Calculated lattice parameter a and band gap of crystals of space group R-3m that contain nitrogen

Calculations with AM05, carried out in SIESTA 5.4.2, provided the lattice parameter a and band gap of the 9 crystals of space group R-3m that contain nitrogen given in the table.

```
crystal,a (Å),band gap (eV)
Ba2N,3.930,0.00
CdCN2,3.547,2.23
Y2In3N5,3.401,1.05
SrHfN2,3.327,0.15
ZrHf4N5,3.192,0.00
Y2Al3N5,3.136,0.50
Nb2CN,3.130,0.00
ScAlN2,3.038,0.66
MgSiN2,2.844,4.12
```

When the crystals are compared by lattice parameter a, no consistent trend in the band gap is observed.

The band gaps obtained with AM05 are, as a rule, smaller than the measured ones.